We calculated density and volume per atom for 16 crystals that contain titanium. The method was PBE, and the program was the unnamed code. The mean atomic mass column is derived from the formula alone. With PBE, calculated volumes are usually a little too large. The densities are correspondingly a little too low.

```
crystal      structure  mean atomic mass (u)  density (g/cm³)  volume per atom (Å³)
TiH5             P-3m1                  8.82             1.48                   9.9
TiBe3AlB4       P6/mmm                 16.13             1.74                  15.3
TiAl       zinc blende                 37.42             2.27                  27.4
TiB4             P-6m2                 18.22             3.27                   9.3
TiO2           anatase                 26.62             3.79                  11.7
ZrTi3O8          P-4m2                 30.23             4.06                  12.4
Ti4Ru           P6/mmm                 58.51             4.15                  23.4
Ti4Se            F-43m                 54.09             4.30                  20.9
SrTi2O4         spinel                 35.34             4.43                  13.2
TiGe             Fd-3m                 60.25             5.96                  16.8
TiMoTe3         P4/mmm                105.32             6.06                  28.9
Yb2Ti           I4/mmm                131.32             7.07                  30.8
Ti3W            I4/mmm                 81.86             8.16                  16.7
Ti2W             P-6m2                 93.19             9.22                  16.8
Hf3TiN4         P4/mmm                 79.92            11.72                  11.3
Ti3Ta5          P4/mmm                131.04            12.17                  17.9
```

For the volume per atom, TiB4 marks the low end of the table and Yb2Ti the high end. Sorting by the volume per atom roughly sorts the crystals by the mean atomic mass as well, in the same direction. One exception involves TiAl and Ti3W. Of the two, TiAl has the larger volume per atom, 27.4 Å³ to 16.7 Å³. Its mean atomic mass, at 37.42 u, is lower than the 81.86 u of Ti3W. The 3 crystals that contain oxygen have a mean volume per atom of 12.4 Å³. The others average 18.9 Å³.